The volume per atom and density of crystals of space group Cm

In this section we turn to 11 crystals of space group Cm, whose volume per atom and density were calculated with r2SCAN using VASP and are set out in the table below. The mean atomic mass in the table is not a result of the calculations but follows directly from the chemical formula.

| crystal | volume per atom (Å³) | mean atomic mass (u) | density (g/cm³) |
|---|---|---|---|
| Hf2TaNbWC5 | 11.44 | 87.47 | 12.7 |
| MgZrO3 | 12.06 | 32.71 | 4.5 |
| Ta2Nb4AsP5 | 16.14 | 80.28 | 8.3 |
| Si5Sn2C5 | 18.24 | 36.49 | 3.3 |
| GeSn2C | 21.70 | 80.52 | 6.2 |
| SiGe7 | 22.40 | 67.06 | 5.0 |
| GaAgHg2SeS3 | 24.57 | 94.24 | 6.4 |
| AlGaIn3As4P | 25.50 | 77.18 | 5.0 |
| Al2GaAuSb4 | 29.28 | 100.96 | 5.7 |
| Mg2Zn3Cd2HgTe8 | 32.28 | 105.69 | 5.4 |
| CdHgPbTe2Se | 33.80 | 142.40 | 7.0 |

Among these crystals the volume per atom is largest for CdHgPbTe2Se, at 33.80 Å³, and smallest for Hf2TaNbWC5, at 11.44 Å³. The volume per atom broadly follows the mean atomic mass, so that crystals whose mean atomic mass is higher tend to have a volume per atom that is larger too. The tendency does not hold everywhere. Compared with SiGe7, Hf2TaNbWC5 has the higher mean atomic mass (87.47 u against 67.06 u) but a volume per atom that is smaller, 11.44 Å³ against 22.40 Å³. The 3 crystals that contain mercury have a mean volume per atom of 30.22 Å³, whereas the others average 19.59 Å³.